The workflow computed formation energy, band gap and lattice parameter a for 10 crystals with the zinc-blende structure. It used rev-vdW-DF2 as the method and Quantum ESPRESSO as the program. The results are collected in the following table.

| crystal | formation energy (eV/atom) | band gap (eV) | a (Å) |
|---|---|---|---|
| LiCl | −1.9970 | 5.890 | 5.474 |
| BeS | −1.2392 | 3.111 | 4.864 |
| TlI | −0.6825 | 2.376 | 7.818 |
| SiC | −0.2939 | 1.394 | 4.379 |
| PbSe | −0.3084 | 0.513 | 6.842 |
| GeSe | 0.0454 | 0.000 | 6.299 |
| HgI | −0.1328 | 0.000 | 7.205 |
| HgF | −0.8683 | 0.000 | 5.608 |
| HgS | −0.1973 | 0.000 | 5.948 |
| GeTe | 0.2102 | 0.000 | 6.698 |

The formation energy and the band gap mostly move in opposite directions. Where the formation energy is higher, the band gap is usually smaller. SiC and HgF are an example of an exception. Although the formation energy of SiC is higher, at −0.2939 eV/atom against −0.8683 eV/atom, its band gap is larger, at 1.394 eV against 0.000 eV. The formation energy ranges from −1.9970 eV/atom for LiCl to 0.2102 eV/atom for GeTe.